Below are 6 crystals that contain sulfur with their minimum direct gaps. The values come from OFR2 calculations in VASP 6.6.1. All structures were first relaxed using HSE06. The mean atomic mass column is obtained from the formula, not from the calculations.

| crystal | minimum direct gap (eV) | mean atomic mass (u) |
|---|---|---|
| Bi2SO2 (Pnnm) | 1.3 | 96 |
| InS (I4/mmm) | 1.2 | 73 |
| Be2Cd3Se4S (I-4m2) | 1.2 | 70 |
| AlGa3Ag4S8 (C2) | 1.4 | 58 |
| Mg2CdSeS2 (Cmc2_1) | 2.5 | 51 |
| GaCuS2 (I-42d) | 0.9 | 49 |

In this table the mean atomic mass and the minimum direct gap show no clear relation. At 2.5 eV, the minimum direct gap of Mg2CdSeS2 is the largest in the table. That of GaCuS2, 0.9 eV, is the smallest.